The 9 films that contain caesium in the table below are compared by their band gap and ionisation energy, which were computed with GPAW at the PBEsol level. These calculations start from crystal structures which had been relaxed with PBE beforehand.

| crystal | crystal structure | film | band gap (eV) | ionisation energy (eV) |
|---|---|---|---|---|
| CsClO3(100) | Pmn2_1 | 9.8 Å | 5.160 | 6.222 |
| Cs2KI3(001) | – | 11 Å, Cs at the surface | 3.843 | 5.033 |
| CsRbICl(11-20) | R3m | 7.7 Å | 3.358 | 5.069 |
| CsTlI2(10-10) | P-3m1 | 9.0 Å | 2.950 | 5.563 |
| CsInI2(10-10) | P-3m1 | 4.5 Å | 2.301 | 5.132 |
| CsRbPtCl6(110) | F-43m | 3.7 Å | 2.197 | 6.454 |
| CsI3(001) | Pnma | 5.2 Å | 1.935 | 6.018 |
| Cs2PbCl6(110) | Fm-3m | 7.7 Å | 1.619 | 7.287 |
| Cs2O(11-20) | R-3m | 10.6 Å | 0.602 | 2.142 |

Comparing the ionisation energy with the band gap, no clear relation between the two can be seen for these crystals. At 5.160 eV, the band gap of CsClO3(100) is the largest in the table, whereas Cs2O(11-20) has the smallest band gap, with 0.602 eV.